Work function and net spin moment per atom across films with (11-20) faces

Below are 8 films with (11-20) faces. For each one, the table shows the work function and net spin moment per atom that come out of our PBE calculations in VASP. We take the crystal structures as relaxed beforehand with PBEsol, and compute everything here on top of them.

```
crystal         crystal structure                    film  work function (eV)  net moment per atom (μB)
FeCo(11-20)                  R-3m                   7.5 Å                4.10                      2.15
FeNi(11-20)                  R-3m                   7.4 Å                4.24                      1.69
VSe(11-20)                      –  7 Å, Se at the surface                4.31                      1.06
CoCu(11-20)                     –  7 Å, Co at the surface                4.42                      0.81
CoRh(11-20)                  R-3m                   9.1 Å                4.46                      1.20
Co3Ge2(11-20)               P-6m2                   5.8 Å                4.78                      0.54
V2PSe(11-20)                    –   7 Å, P at the surface                4.83                      0.79
ZnCoTe2(11-20)                R3m                   6.2 Å                4.88                      0.46
```

The work function runs from 4.10 eV for FeCo(11-20) up to 4.88 eV for ZnCoTe2(11-20). If we compare any two crystals, the one with the larger work function most often has the smaller net spin moment per atom. CoRh(11-20) breaks this: its work function is 4.46 eV against 4.31 eV for VSe(11-20), so it has the larger work function, yet its net spin moment per atom of 1.20 μB is larger than the 1.06 μB of VSe(11-20).